**Computed transverse speed of sound, elastic constant C11 and elastic constant C44 of crystals that contain copper**

The table below covers 14 crystals that contain copper. Its columns give the transverse speed of sound, elastic constant C11 and elastic constant C44. None of these values was measured. They come from PET-OMat-S calculations in UPET 0.3.1.

| crystal | transverse speed of sound (km/s) | C11 (GPa) | C44 (GPa) |
|---|---|---|---|
| CoNi2Cu2 (R3m) | 2.9 | 313.8 | 62 |
| Nb3AlCu2 (P4/mmm) | 2.6 | 226.4 | 93 |
| CuGeTe2 (P4/mmm) | 1.8 | 79.2 | 15 |
| Cu3Ag3N2 (P-4m2) | 1.9 | 185.6 | 8 |
| GaCuS2 (P4/mmm) | 2.8 | 135.8 | 43 |
| Mg2AlCuTe4 (I-42m) | 2.0 | 54.5 | 22 |
| Al6Cu2Ru (P-3m1) | 2.9 | 146.3 | 36 |
| CoCu2 (P-3m1) | 2.6 | 273.6 | 51 |
| MnZnAlCu (P4mm) | 2.9 | 196.5 | 93 |
| Co2Cu (CdI2 type) | 2.9 | 314.0 | 65 |
| GaCu7 (Fm-3m) | 2.3 | 164.8 | 70 |
| Ni3CuAg2 (P3m1) | 2.2 | 212.3 | 37 |
| Mg3Cu3Sb4 (P-43m) | 1.2 | 62.4 | 7 |
| Ti2CoCu (P4/nmm) | 3.1 | 202.4 | 74 |

Crystals with a higher transverse speed of sound tend to have a higher elastic constant C44 as well. The tendency does not always hold. For Al6Cu2Ru the transverse speed of sound is 2.9 km/s, for GaCu7 it is 2.3 km/s. The elastic constant C44 of Al6Cu2Ru is 36 GPa, which is lower than the 70 GPa of GaCu7.

CoNi2Cu2 and Nb3AlCu2 are another exception. CoNi2Cu2 has the higher transverse speed of sound (2.9 km/s against 2.6 km/s). Yet its elastic constant C44 is lower: 62 GPa against 93 GPa. The transverse speed of sound spans a range from 1.2 km/s for Mg3Cu3Sb4 to 3.1 km/s for Ti2CoCu. The 4 crystals that contain cobalt have a mean transverse speed of sound of 2.9 km/s. For the others the mean is 2.3 km/s.